We calculated the volume per atom, density of states near the Fermi level and density for 11 crystals of four elements, using SCAN in VASP, and collected the results in the table that follows.

| crystal | structure | volume per atom (Å³) | DOS within 0.2 eV of the Fermi level (states/eV per atom) | density (g/cm³) |
|---|---|---|---|---|
| TaNbCN | P3m1 | 10.780 | 0.38 | 11.55 |
| ZrTiTa2N4 | Pmm2 | 10.639 | 0.33 | 10.87 |
| MgAgAuSn | F-43m | 18.725 | 0.26 | 9.93 |
| Ni2PdRuGe4 | Pm | 14.173 | 0.31 | 9.01 |
| LiMgAuSn | F-43m | 17.522 | 0.13 | 8.22 |
| TiAlCoNi | P4mm | 12.227 | 0.89 | 6.53 |
| Sc3Al3Ga2Pt | P-62m | 17.447 | 0.25 | 5.82 |
| AlInSbN | R3m | 21.501 | 0.21 | 5.36 |
| ZnCdAsCl | P-6m2 | 24.512 | 0.21 | 4.88 |
| AlGaAsN | Pmm2 | 15.998 | 0.10 | 4.82 |
| ScV2N2Cl | P-6m2 | 12.256 | 0.67 | 4.75 |

Looking across the table, a higher density of states near the Fermi level tends to come with a smaller volume per atom. The tendency does not hold for every pair. MgAgAuSn has the higher density of states near the Fermi level (0.26 states/eV per atom against 0.10 states/eV per atom for AlGaAsN), yet its volume per atom of 18.725 Å³ is larger than that of AlGaAsN, at 15.998 Å³. Comparing TiAlCoNi with ZrTiTa2N4 gives another case that breaks the pattern, since TiAlCoNi has the higher density of states near the Fermi level, 0.89 states/eV per atom compared with 0.33 states/eV per atom, and yet its volume per atom of 12.227 Å³ is larger than the 10.639 Å³ of ZrTiTa2N4. Of all the crystals here, the volume per atom is largest for ZnCdAsCl (24.512 Å³) and smallest for ZrTiTa2N4 (10.639 Å³).